Crystals that contain boron and their volume per atom and net spin moment per atom

The table that follows gathers 12 crystals that contain boron together with their volume per atom and net spin moment per atom. The values are not measured but calculated, with PBE as implemented in the unnamed plane-wave code.

```
crystal,structure,volume per atom (Å³),net moment per atom (μB)
NdB6,Pm-3m,10.144,0.488
Mn2AlB2,Cmmm,9.066,0.155
MnB,Pnma,8.330,0.921
FeCoB2,Pmn2_1,7.865,0.282
Fe2WB3,Amm2,8.991,0.508
FeCoB2,Cc,7.833,0.254
Fe7NiB4,Amm2,8.984,1.108
GdB6,Pm-3m,9.941,0.966
Fe2B,I4/mcm,8.997,1.230
Co4B3,C2/c,8.294,0.178
Zr2CrB2,P4/mbm,13.137,0.180
Fe3CoB2,Fmm2,8.885,1.062
```

Of the crystals in the table, Fe2B has the largest net spin moment per atom, 1.230 μB, and Mn2AlB2 the smallest, 0.155 μB. Between volume per atom and net spin moment per atom the table shows no evident connection. Although the volume per atom of Mn2AlB2 (9.066 Å³) is close to that of Fe7NiB4 (8.984 Å³), their net spin moments per atom differ markedly, at 0.155 μB and 1.108 μB.